The table below lists the mean nearest-neighbour distance, formation energy and band gap I have calculated so far for 8 crystals that contain phosphorus, using PBE in GPAW. The column of mean atomic mass is derived from the formula of each crystal rather than calculated.

| crystal | mean nearest-neighbour distance (Å) | mean atomic mass (u) | formation energy (eV/atom) | band gap (eV) |
|---|---|---|---|---|
| KSbP2O8 (R-3) | 1.711 | 29.23 | -1.941 | 3.063 |
| Sr4Sn2BiSbP4 (I4mm) | 2.694 | 86.88 | -0.719 | 0.000 |
| K2PbPCl (Cmmm) | 2.909 | 70.36 | -0.659 | 0.000 |
| GaAlP2 (Pmm2) | 2.390 | 39.66 | -0.523 | 1.646 |
| MgSiP2 (Pna2_1) | 2.328 | 28.58 | -0.446 | 1.834 |
| AlIn2AsP2 (I-4m2) | 2.511 | 65.58 | -0.352 | 0.736 |
| Zn2GeP2Br2 (C2) | 2.379 | 60.74 | -0.260 | 0.600 |
| MoP2 (P6/mmm) | 2.501 | 52.63 | 0.445 | 0.000 |

As far as I can see, the mean nearest-neighbour distance tends to run against the band gap: where the band gap is larger, the mean nearest-neighbour distance is usually smaller. The trend does not hold for GaAlP2 and Zn2GeP2Br2. Although the band gap of GaAlP2 is larger (1.646 eV compared with 0.600 eV), its mean nearest-neighbour distance of 2.390 Å is larger than the 2.379 Å of Zn2GeP2Br2.